A table of transverse speed of sound and volume per atom for crystals that contain oxygen

We start with 12 crystals that contain oxygen. Their transverse speed of sound and volume per atom were calculated with r2SCAN in the unnamed plane-wave code, and the table shows the results.

| crystal | structure | transverse speed of sound (km/s) | volume per atom (Å³) |
|---|---|---|---|
| ZrGe2SnO8 | P-1 | 4.432 | 10.00 |
| LaNbO4 | C2/c | 2.570 | 13.99 |
| GeO2 | I-42d | 2.289 | 16.01 |
| NaNbO3 | cubic perovskite | 5.038 | 12.31 |
| TiSnO4 | Cmmm | 4.384 | 11.25 |
| SrCaTi2O6 | Fm-3m | 5.136 | 11.68 |
| ZnAlInO4 | Imma | 3.787 | 11.06 |
| LuWO4 | Cmmm | 3.002 | 12.53 |
| Zr2TeSO2 | P2_1 | 2.766 | 17.20 |
| Li2ScInO4 | I-4m2 | 3.807 | 10.53 |
| Li8GeO6 | P6_3cm | 4.597 | 9.23 |
| Cd4SO3 | Pm-3m | 2.560 | 14.87 |

The transverse speed of sound is highest for SrCaTi2O6 (5.136 km/s) and lowest for GeO2 (2.289 km/s). As a rule, though not without exceptions, the crystals whose volume per atom is larger have a lower transverse speed of sound. NaNbO3 and Li2ScInO4 are an example that does not fit. Although the volume per atom of NaNbO3 is larger (12.31 Å³, versus 10.53 Å³ for Li2ScInO4), its transverse speed of sound is higher (5.038 km/s, versus 3.807 km/s). We see a further exception when SrCaTi2O6 is compared with ZrGe2SnO8. Here SrCaTi2O6 has the larger volume per atom, 11.68 Å³ against 10.00 Å³ for ZrGe2SnO8. Its transverse speed of sound, however, is higher: 5.136 km/s for SrCaTi2O6 and 4.432 km/s for ZrGe2SnO8. Although the volume per atom is almost equal for NaNbO3 (12.31 Å³) and LuWO4 (12.53 Å³), their transverse speed of sound differs clearly, 5.038 km/s against 3.002 km/s.